**Point defects in crystals that contain selenium compared by maximum atomic spin moment and gap between filled and empty levels**

The table below lists the maximum atomic spin moment and gap between filled and empty levels of 6 point defects in crystals that contain selenium. I calculate all values with PBEsol in Quantum ESPRESSO 7.5.

| crystal | crystal structure | defect | max. spin moment of an atom (μB) | gap between filled and empty levels (eV) |
|---|---|---|---|---|
| SnSe2O6 | P2_1/c | 8.33% N | 0.56 | 0.75 |
| Cd2SeS | P-4m2 | 25% Mn | 3.99 | 0.31 |
| ZnSe2 | Pa-3 | Br-doped, cell of 24 atoms | 0.35 | 0.02 |
| BeSe | zinc blende | Be-on-Se antisite, cell of 54 atoms | 0.34 | 0.00 |
| Mo2SeS3 | – | 25% In, sheet | 0.12 | 0.00 |
| Zn2SeS | P-4m2 | Zn-on-S antisite, cell of 32 atoms | 0.15 | 0.00 |

As a rule, though not a strict one, a crystal with a larger maximum atomic spin moment also has a larger gap between filled and empty levels. Cd2SeS with 25% Mn and SnSe2O6 with 8.33% N go against this: Cd2SeS with 25% Mn has the larger maximum atomic spin moment (3.99 μB against 0.56 μB), yet its gap between filled and empty levels is smaller, 0.31 eV against 0.75 eV.